## The lattice parameter a, shear modulus and transverse speed of sound of selected crystals of space group Pmmm that contain molybdenum, as calculated

What follows is a table of lattice parameter a, shear modulus and transverse speed of sound for 6 crystals of space group Pmmm that contain molybdenum, computed with UPET at the PET-MAD-S 1.6 level.

<table>
<tr><th>crystal</th><th>a (Å)</th><th>shear modulus (GPa)</th><th>transverse speed of sound (km/s)</th></tr>
<tr><td>AgPtW3Mo3</td><td>4.009</td><td>79</td><td>2.28</td></tr>
<tr><td>TiMoSi2</td><td>3.324</td><td>54</td><td>3.03</td></tr>
<tr><td>VMoSi2</td><td>3.208</td><td>78</td><td>3.53</td></tr>
<tr><td>Ta3Mo5</td><td>3.193</td><td>82</td><td>2.53</td></tr>
<tr><td>TaW2Mo</td><td>3.193</td><td>98</td><td>2.44</td></tr>
<tr><td>Ta3MoC4</td><td>3.142</td><td>136</td><td>3.23</td></tr>
</table>

The lattice parameters a and shear moduli in the table broadly move in opposite directions, so that a crystal with a larger lattice parameter a usually has a lower shear modulus. An example that runs the other way is AgPtW3Mo3, whose lattice parameter a of 4.009 Å is larger than the 3.324 Å of TiMoSi2, while its shear modulus, 79 GPa, is higher than the 54 GPa found for TiMoSi2. Taken together, the 3 crystals in the table that contain tantalum reach a mean lattice parameter a of 3.176 Å, while the others average 3.514 Å. Of all entries, AgPtW3Mo3 has the largest lattice parameter a, at 4.009 Å, while Ta3MoC4 has the smallest lattice parameter a, at 3.142 Å.